This entry gives the calculated volume per atom and density for 11 crystals of space group Fmmm, obtained with PBE in the unnamed plane-wave code. Unlike the other columns, the mean atomic mass follows directly from the formula, not from the calculations.

```
crystal  volume per atom (Å³)  density (g/cm³)  mean atomic mass (u)
Os                      18.51             17.1                   190
Re                      14.99             20.6                   186
Cd                      23.31              8.0                   112
Mo                      16.48              9.7                    96
Rb                      93.47              1.5                    85
Zr2C                    17.14              6.3                    65
Ni                      11.98              8.1                    59
Cr                      12.05              7.2                    52
Sc                      25.15              3.0                    45
K                       77.15              0.8                    39
Mg                      22.96              1.8                    24
```

- Re shows the highest density in the table, at 20.6 g/cm³, while K shows the lowest density, at 0.8 g/cm³.
- In most pairs of crystals, the one with the higher mean atomic mass also has the higher density.
- Compared with Cr, Rb has a higher mean atomic mass (85 u against 52 u) and still a density that is lower (1.5 g/cm³ against 7.2 g/cm³).
- The volume per atom explains why Rb is less dense than Cr despite its heavier atoms. It is 93.47 Å³ for Rb and 12.05 Å³ for Cr.